Calculations with PET-OMat-S in UPET 0.3.1 yield the mean nearest-neighbour distance and bulk modulus of 13 crystals that contain indium, which the table collects. Unlike the other columns, the mean atomic mass is taken from the formula, not from the calculations.

```
crystal             mean atomic mass (u)  mean nearest-neighbour distance (Å)  bulk modulus (GPa)
Al4GaInN6 (P3m1)                      31                               1.9259               171.3
Y2AlInN4 (P-4m2)                      47                               2.1358               119.4
In2NiO4 (spinel)                      50                               2.1008               136.8
GaInN2 (R-3m)                         53                               2.2146               173.0
VInGeC (R3m)                          63                               2.0873                70.7
AlGa2In2As2P3 (Cm)                    64                               2.4448                62.6
AlIn6Sb3As4 (R3m)                     99                               2.6982                43.2
In4SbAs3 (Pmm2)                      101                               2.7050                44.6
GaIn3Sb2As2 (Pmm2)                   101                               2.6886                43.6
GaIn5Sb5As (Cm)                      111                               2.7672                38.5
AgInTe2 (R3m)                        119                               2.8053                33.4
InAuTeSe (R3m)                       130                               2.7267                37.0
In4Au3Sn2 (P-3m1)                    143                               2.8993                44.0
```

Crystals with a higher bulk modulus tend to have a lower mean atomic mass, though not without exception. Compare In4Au3Sn2 and GaIn5Sb5As: the first has the higher bulk modulus, 44.0 GPa against 38.5 GPa, but its mean atomic mass is higher, 143 u against 111 u. Taking the 3 crystals that contain nitrogen as a group, their mean bulk modulus is 154.6 GPa, against 55.4 GPa for all others.